## Calculated electron affinity, band gap and ionisation energy of films with (11-20) faces

This table gives the electron affinity, band gap and ionisation energy of 13 films with (11-20) faces. All values were calculated with PBE using CP2K. Before these calculations, I relaxed all structures with LDA.

```
crystal             crystal structure    film  electron affinity (eV)  band gap (eV)  ionisation energy (eV)
Al2Ga3As2P3(11-20)                R3m   5.8 Å                    5.12            0.3                    5.43
Ga3SbP2(11-20)                   P3m1   6.0 Å                    4.90            0.2                    5.13
GaInAsN(11-20)                    R3m   5.6 Å                    4.63            0.3                    4.94
Al2AsP(11-20)                    P3m1   5.9 Å                    4.57            1.1                    5.69
MgGeO3(11-20)                     R-3   4.9 Å                    4.00            2.8                    6.79
CdHgTeS(11-20)                   P3m1   6.5 Å                    3.99            1.5                    5.45
NaNbO3(11-20)                     R3c  10.8 Å                    3.98            2.6                    6.62
Ga2AsP(11-20)                     R3m   3.9 Å                    3.73            1.7                    5.42
Zn3Cd2Se2S3(11-20)                R3m   5.9 Å                    3.72            2.2                    5.91
Al2InBSb4(11-20)                  R3m   4.2 Å                    3.71            1.3                    4.97
CaZn2Sb2(11-20)                 P-3m1   6.6 Å                    3.65            0.3                    3.97
ScGaN2(11-20)                    R-3m   6.2 Å                    2.85            1.2                    4.01
Li5Br2Cl3(11-20)                 R-3m   7.2 Å                    1.82            4.8                    6.60
```

In general, the band gap is larger where the ionisation energy is higher, though not in every case. For Al2Ga3As2P3(11-20) and Al2InBSb4(11-20), the trend is reversed: Al2Ga3As2P3(11-20) has the higher ionisation energy of the two (5.43 eV and 4.97 eV), but the band gap of Al2Ga3As2P3(11-20) (0.3 eV) is smaller than that of Al2InBSb4(11-20) (1.3 eV). I also find the tendency broken for Ga3SbP2(11-20) and ScGaN2(11-20). Here Ga3SbP2(11-20) has an ionisation energy of 5.13 eV and ScGaN2(11-20) one of 4.01 eV, so the ionisation energy of Ga3SbP2(11-20) is higher, but the band gap of Ga3SbP2(11-20) is smaller, at 0.2 eV against 1.2 eV.